The following table covers 11 crystals that contain arsenic. It shows their calculated minimum direct gap and effective hole mass, obtained with mBJ in VASP. A different method, r2SCAN, was used to relax the structures first. Keep in mind that the mean atomic mass is fixed by the formula. It is not an outcome of the calculations.

| crystal | minimum direct gap (eV) | mean atomic mass (u) | hole mass (mₑ) |
|---|---|---|---|
| Rb2KAsF6 (Fm-3m) | 5.820 | 39.9 | 2.80 |
| Al4Ga2AsP5 (Cm) | 2.341 | 39.8 | 0.39 |
| B6AsP5 (Cm) | 2.072 | 24.6 | 0.32 |
| AgHgAsS3 (Cc) | 1.853 | 79.9 | 1.19 |
| AlGa2As3 (Cm) | 1.722 | 65.2 | 0.22 |
| Al2Ga2SbAs2P (Aem2) | 1.567 | 62.0 | 0.25 |
| Ga2BSbAs2 (P3m1) | 1.345 | 70.3 | 0.20 |
| AlIn2As3 (Imm2) | 1.183 | 80.2 | 0.20 |
| ZnGeAs2 (I-42d) | 1.058 | 72.0 | 0.16 |
| Sr6BiAsN2 (Fm-3m) | 1.005 | 83.8 | 0.32 |
| In2AsP (Pm) | 0.996 | 83.9 | 0.19 |

Most crystals with a larger minimum direct gap also have a larger effective hole mass. This is a tendency, not a strict rule. Ga2BSbAs2 and Sr6BiAsN2 go against this tendency. Ga2BSbAs2 has the larger minimum direct gap of the two (1.345 eV and 1.005 eV), but its effective hole mass of 0.20 mₑ is smaller than that of Sr6BiAsN2, which is 0.32 mₑ. Of all the crystals here, Rb2KAsF6 has the largest effective hole mass, with 2.80 mₑ. The smallest effective hole mass is found for ZnGeAs2, with 0.16 mₑ.